The table lists 13 crystals of space group P-6m2 that contain nitrogen with their maximum zone-centre phonon frequency without LO shift, minimum optical phonon frequency and density of states near the Fermi level. All values come from PBEsol calculations run in VASP.

\begin{tabular}{lrrr}
\hline
crystal & max. phonon at Γ, no LO shift (cm⁻¹) & min. optical phonon at Γ (cm⁻¹) & DOS within 0.2 eV of the Fermi level (states/eV per atom) \\
\hline
ZrCrN2 & 628.42 & 200 & 0.6 \\
TiV2CN2 & 699.21 & 193 & 0.7 \\
TiMo2CN2 & 691.26 & 190 & 0.4 \\
HfNbCN & 654.61 & 185 & 0.4 \\
TiNb2CN2 & 672.75 & 141 & 0.7 \\
TaNb2CN2 & 674.66 & 134 & 0.4 \\
TaNb4N5 & 621.96 & 104 & 0.1 \\
CuAgN & 548.52 & 99 & 0.4 \\
W2MoN3 & 501.27 & 85 & 0.5 \\
ScV2BrN2 & 531.50 & 64 & 0.7 \\
CdAgN & 605.46 & 50 & 0.1 \\
AlMo4SiN2 & 613.57 & 18 & 1.0 \\
TaRuN2 & 592.67 & -173 & 0.9 \\
\hline
\end{tabular}

In the table, ZrCrN2 has the highest minimum optical phonon frequency. That value is 200 cm⁻¹. At the other end sits TaRuN2, with −173 cm⁻¹. Now compare the minimum optical phonon frequency with the maximum zone-centre phonon frequency without LO shift. Crystals whose minimum optical phonon frequency is higher mostly have a higher maximum zone-centre phonon frequency without LO shift too. This is a tendency, not a strict rule. ZrCrN2 and TaNb2CN2 break the pattern. The minimum optical phonon frequency of ZrCrN2 is higher: 200 cm⁻¹ against 134 cm⁻¹. But its maximum zone-centre phonon frequency without LO shift is lower: 628.42 cm⁻¹ against 674.66 cm⁻¹.

Here is how to read a minus sign in this table. It marks an imaginary phonon frequency. An imaginary frequency means the structure is not stable in this form.